Formation energies for a set of crystals of space group P3m1 that contain carbon

We calculated the formation energies of 13 crystals of space group P3m1 that contain carbon with PBEsol. The runs were done in GPAW. The table shows the results. Mean atomic mass is fixed by the formula. It is not an output of the calculations.

```
crystal	mean atomic mass (u)	formation energy (eV/atom)
HfTa4NbC6	88.9	-0.73
Si12SnC3	30.7	0.29
Zr2Si4Ge5C	55.8	0.28
Ta2SiSnC4	69.6	0.36
Si7PbC8	31.2	0.08
Zn3SeC	57.4	0.29
HfSi5C6	32.6	-0.13
Ti3V3Si2C4	33.4	-0.74
SiPbC2	64.8	0.84
Ge3Sn2C3	61.4	0.75
Si7Sn3C2	48.1	0.79
Ti2NiCN2	32.4	-0.83
HfNbWC3	81.9	-0.53
```

No clear tendency connects the mean atomic mass with the formation energy in these crystals. HfSi5C6 and Ti2NiCN2 have nearly the same mean atomic mass, 32.6 u and 32.4 u. Their formation energy differs clearly: −0.13 eV/atom against −0.83 eV/atom.